Films that contain aluminium: surface energy, electron affinity and band gap

I calculated the surface energy, electron affinity and band gap of 14 films that contain aluminium with r2SCAN. The program used was VASP 6.6.1. The results are collected in the table.

| crystal | crystal structure | film | surface energy (J/m²) | electron affinity (eV) | band gap (eV) |
|---|---|---|---|---|---|
| Cs3AlF6(110) | Fm-3m | 13.0 Å | 0.28 | 0.890 | 5.89 |
| AlInAs2(11-20) | P3m1 | 4.1 Å | 0.52 | 3.561 | 2.19 |
| AlGaS3(010) | Cc | 12.8 Å | 0.56 | 4.150 | 2.55 |
| Al4GaSb5(11-20) | R3m | 8.7 Å | 0.63 | 4.058 | 0.98 |
| Al4Sb3As(11-20) | R3m | 10.7 Å | 0.64 | 4.316 | 0.85 |
| AlGa3InP5(11-20) | R3m | 3.9 Å | 0.67 | 3.627 | 2.27 |
| AlInCu2O4(10-10) | P-3m1 | 8.0 Å | 0.68 | 4.180 | 0.67 |
| Al4As3P(010) | Cm | 4.0 Å | 0.69 | 3.607 | 2.40 |
| AlGa2As2P(010) | Imm2 | 17.8 Å | 0.71 | 4.198 | 1.21 |
| AlGa2As3(11-20) | P3m1 | 8.0 Å | 0.76 | 3.994 | 1.37 |
| AlGaIn2P4(010) | Cm | 6.1 Å | 0.87 | 4.735 | 0.90 |
| AlP(10-10) | wurtzite | 16.7 Å | 0.93 | 3.748 | 2.15 |
| AlInO3(10-10) | P6_3/mmc | 11.4 Å | 1.17 | 3.871 | 1.84 |
| ScAlN2(11-20) | R3m | 8.2 Å | 1.57 | 2.042 | 2.23 |

Knowing the surface energy of a crystal in this table does not help much to guess its band gap. Among these crystals, the surface energy is highest for ScAlN2(11-20), with 1.57 J/m². It is lowest for Cs3AlF6(110), with 0.28 J/m².